Elastic constant C12 and elastic constant C13 of crystals that contain aluminium

For 15 crystals that contain aluminium, the elastic constant C12 and elastic constant C13 were calculated with PBEsol, using the unnamed code. The results are given in the following table.

| crystal | C12 (GPa) | C13 (GPa) |
|---|---|---|
| InAlSb2 (R3m) | 31.45 | 26.8 |
| AlGaAsP3 (P3m1) | 76.01 | 28.0 |
| AlHg2 (I4/mmm) | 53.23 | 48.2 |
| AlInAs2 (I-42d) | 49.08 | 49.4 |
| AlAg (NiAs type) | 95.41 | 70.2 |
| Al3Mo (I4/mmm) | 189.21 | 84.2 |
| AlIn4N5 (R3m) | 101.66 | 87.3 |
| Ba2TaAlO6 (P4/mmm) | 105.59 | 106.3 |
| ZrTa3Al2C2 (P3m1) | 106.37 | 116.7 |
| Ta3Al4C6 (R-3m) | 150.05 | 122.7 |
| Al3Co4Si (R3) | 127.29 | 126.5 |
| Ti2AlCuO6 (R3) | 189.62 | 126.8 |
| NbAl3Ni2 (P4/mmm) | 104.36 | 134.9 |
| Al4Ni5Cu (P4/mmm) | 177.84 | 154.2 |
| Al2PtIr (P4/mmm) | 108.89 | 182.3 |

The highest elastic constant C13 in the table was found for Al2PtIr (182.3 GPa), the lowest for InAlSb2 (26.8 GPa). The elastic constant C13 and the elastic constant C12 tended to rise together: where the elastic constant C13 was higher, the elastic constant C12 was usually higher as well. This did not hold for NbAl3Ni2 and Al3Mo. The elastic constant C13 of NbAl3Ni2, 134.9 GPa, exceeded that of Al3Mo, 84.2 GPa, but the elastic constant C12 of NbAl3Ni2 was lower, at 104.36 GPa against 189.21 GPa. The 3 crystals that contain indium had a mean elastic constant C13 of 54.5 GPa, against 108.4 GPa for the others.

Calculations of this kind did not establish whether all of these crystals could be made, and some of them existed only on paper.